**Mean nearest-neighbour distance and surface energy in films with (10-10) faces, calculated values**

Calculated data: mean nearest-neighbour distance and surface energy of 10 films with (10-10) faces. Method: PET-OMAD-S. Program: UPET 0.3.1.

```json
[
  {"crystal": "CuCl(10-10)", "crystal structure": "wurtzite", "film": "9.7 Å", "mean nearest-neighbour distance (Å)": 2.240, "surface energy (J/m²)": -0.096},
  {"crystal": "LiBr(10-10)", "crystal structure": "wurtzite", "film": "3.6 Å", "mean nearest-neighbour distance (Å)": 2.426, "surface energy (J/m²)": 0.151},
  {"crystal": "ZnHgSe2(10-10)", "crystal structure": "P6_3mc", "film": "7.3 Å", "mean nearest-neighbour distance (Å)": 2.442, "surface energy (J/m²)": 0.284},
  {"crystal": "LiGaS2(10-10)", "crystal structure": "P-3m1", "film": "18.3 Å", "mean nearest-neighbour distance (Å)": 2.457, "surface energy (J/m²)": 0.455},
  {"crystal": "TiSiC2(10-10)", "crystal structure": "P6_3mc", "film": "13.8 Å", "mean nearest-neighbour distance (Å)": 1.889, "surface energy (J/m²)": 1.650},
  {"crystal": "Pd2Si(10-10)", "crystal structure": "P-62m", "film": "16.8 Å", "mean nearest-neighbour distance (Å)": 2.431, "surface energy (J/m²)": 1.692},
  {"crystal": "MoN(10-10)", "crystal structure": "P6_3/mmc", "film": "12.4 Å", "mean nearest-neighbour distance (Å)": 2.116, "surface energy (J/m²)": 1.852},
  {"crystal": "HfNbAlC(10-10)", "crystal structure": "P-3m1", "film": "8.3 Å", "mean nearest-neighbour distance (Å)": 2.310, "surface energy (J/m²)": 2.530},
  {"crystal": "Ru(10-10)", "crystal structure": "hcp", "film": "7.0 Å", "mean nearest-neighbour distance (Å)": 2.596, "surface energy (J/m²)": 3.184},
  {"crystal": "HfNbC2(10-10)", "crystal structure": "R-3m", "film": "5.5 Å", "mean nearest-neighbour distance (Å)": 2.068, "surface energy (J/m²)": 3.773}
]
```

No clear trend connects surface energy with mean nearest-neighbour distance for these crystals.